Table of densities of states near the Fermi level for crystals that contain tin

The following table gives calculated values for 11 crystals that contain tin: the densities of states near the Fermi level, obtained with WC in GPAW 26.7.0. The crystal structures were relaxed beforehand with r2SCAN. The mean atomic mass in the table is fixed by the formula of each crystal, so no calculation is needed for it.

```
crystal	mean atomic mass (u)	DOS within 0.2 eV of the Fermi level (states/eV per atom)
GeSn3Pb4 (P-43m)	157.19	0.197
CuAg2Sn (P2_1/m)	99.50	0.257
Ni2Sn (P6_3/mmc)	78.70	0.614
Si4GeSn3 (Cm)	67.64	0.038
Co3SiSn3 (Cm)	80.14	0.600
Ni3Ag3Sn2 (Pm)	92.14	0.525
Ca3Hf3Sn2C2 (P-4m2)	91.71	0.535
Ca4SnBi (P4mm)	81.33	0.753
CuAgAu2Sn2 (Immm)	133.80	0.337
In3Ni3Sn2 (Pm)	94.74	0.442
GeSnP2 (I-42d)	63.32	0.257
```

With 0.753 states/eV per atom, the density of states near the Fermi level of Ca4SnBi is the highest in the table. The density of states near the Fermi level of Si4GeSn3, 0.038 states/eV per atom, is the lowest. Sorting the crystals by mean atomic mass leaves the density of states near the Fermi level without any clear order, so the two appear unrelated in this set.